For 8 crystals of four elements, the minimum direct gaps given below were calculated with PBE+D3(BJ) using GPAW. Unlike the other quantities, the mean atomic mass is taken from the formula rather than calculated.

| crystal | minimum direct gap (eV) | mean atomic mass (u) |
|---|---|---|
| ZrHfCl4F4 (P2) | 4.005 | 48.75 |
| Rb2CaH2Cl2 (P4/mmm) | 3.706 | 40.56 |
| Mg4SiSnO8 (F-43m) | 3.214 | 26.57 |
| ZrHfI4Cl4 (P2) | 1.936 | 91.91 |
| BiPN2Cl4 (Cm) | 1.030 | 51.22 |
| Zr2Cd2P3Cl3 (C2/m) | 0.794 | 60.65 |
| Ga2In6Se5S3 (P3m1) | 0.460 | 82.46 |
| Ga6In2TeSe7 (P3m1) | 0.420 | 83.02 |

The minimum direct gap broadly runs against the mean atomic mass: crystals whose mean atomic mass is higher mostly have a smaller minimum direct gap. Although the mean atomic mass of ZrHfCl4F4 is higher than that of Mg4SiSnO8 (48.75 u against 26.57 u), its minimum direct gap is larger (4.005 eV against 3.214 eV).